The table lists the lattice parameter a and bulk modulus of 6 crystals of space group Fm-3m, calculated with HSE06 in the unnamed plane-wave code. Unlike the other columns, the mean atomic mass was derived from the formula rather than calculated.

```
crystal    mean atomic mass (u)  a (Å)  bulk modulus (GPa)
Pt7Sn                     185.5   7.94                 248
TiCu3                      59.6   5.91                 140
GaCu7                      64.3   7.33                 128
Mg2Sc6O                    37.1   9.10                  65
InPt7                     185.0   7.93                 246
Ba2TiTaO6                  59.9   8.07                 183
```

A higher mean atomic mass was, as a rule, accompanied by a higher bulk modulus. The comparison of GaCu7 with TiCu3 ran counter to this: a mean atomic mass of 64.3 u against 59.6 u came with a bulk modulus of 128 GPa against 140 GPa, so the bulk modulus of GaCu7 was lower. The bulk modulus ranged from 65 GPa for Mg2Sc6O to 248 GPa for Pt7Sn.